Crystals of space group P-43m that contain selenium and their calculated Young's modulus, lattice parameter a, bulk modulus and elastic constant C11

For 7 crystals of space group P-43m that contain selenium, I computed the Young's modulus, lattice parameter a, bulk modulus and elastic constant C11 with SevenNet at the SevenNet-0 level, and the results are collected in the following table.

| crystal | Young's modulus (GPa) | a (Å) | bulk modulus (GPa) | C11 (GPa) |
|---|---|---|---|---|
| BaNa3LuSe4 | 25.06 | 6.78 | 24 | 40 |
| Na3LuCdSe4 | 28.32 | 6.43 | 31 | 43 |
| Hg4Se3S | 22.61 | 6.21 | 43 | 51 |
| ZnCd3Se4 | 36.89 | 6.09 | 46 | 57 |
| Mg4Se3S | 47.71 | 5.93 | 48 | 62 |
| Zn3CdSe4 | 49.80 | 5.86 | 54 | 68 |
| Zn4Se3S | 63.05 | 5.67 | 61 | 80 |

Of the crystals in the table, Zn4Se3S has the highest Young's modulus (63.05 GPa) and Hg4Se3S the lowest (22.61 GPa). The table shows a general trend of smaller lattice parameters a in crystals with higher Young's moduli. Compared with Hg4Se3S, BaNa3LuSe4 has a higher Young's modulus, 25.06 GPa against 22.61 GPa. Its lattice parameter a, however, is larger: 6.78 Å for BaNa3LuSe4 and 6.21 Å for Hg4Se3S.